## Films that contain silicon: calculated minimum direct gap, electron affinity and ionisation energy

Using VASP at the HSE06 level, we have calculated the minimum direct gap, electron affinity and ionisation energy of 13 films that contain silicon. The results are collected in the table below. Prior to these calculations, all structures were relaxed using PBEsol.

```
crystal         crystal structure                              film  minimum direct gap (eV)  electron affinity (eV)  ionisation energy (eV)
SnSiO4(010)                     –             9 Å, O at the surface                      3.8                    5.32                     9.1
Sc2Si2O7(110)                C2/m                            15.2 Å                      6.2                    2.25                     8.4
Lu2Si2O7(110)                C2/m                            15.9 Å                      5.8                    2.04                     7.8
Si2N2O(010)                Cmc2_1                             5.5 Å                      4.2                    3.21                     7.3
TiSiO4(110)                  Imm2                            14.6 Å                      2.0                    5.16                     7.1
Si3Ge(11-20)                 P3m1                   3.9 Å, H-capped                      4.0                    2.33                     6.1
SiSnSO3(010)                    –             9 Å, S at the surface                      2.3                    3.81                     6.0
Si3Br(111)                      –  9 Å, H-capped, Br at the surface                      2.3                    4.23                     5.8
SiGe5(100)                   Imm2                   6.0 Å, H-capped                      2.2                    2.87                     5.1
Si3GeSn2(100)                Imm2                   8.2 Å, H-capped                      1.6                    3.31                     4.9
SiSn(001)                    Pmma                  18.1 Å, H-capped                      0.6                    3.84                     4.5
ZrSiC2(11-20)                 R3m                             9.9 Å                      1.6                    2.51                     4.0
Mg4SiGe(11-20)               R-3m                             4.5 Å                      0.9                    3.07                     4.0
```

On the whole, the data show a positive tendency, with a larger minimum direct gap mostly found alongside a higher ionisation energy. Comparing TiSiO4(110) with Si3Br(111) illustrates a departure from the trend. With an ionisation energy of 7.1 eV against 5.8 eV, TiSiO4(110) might be expected to follow the pattern, yet its minimum direct gap of 2.0 eV is smaller than the 2.3 eV found for Si3Br(111). Sc2Si2O7(110) shows the largest minimum direct gap of the set (6.2 eV). At the other end lies SiSn(001), with 0.6 eV.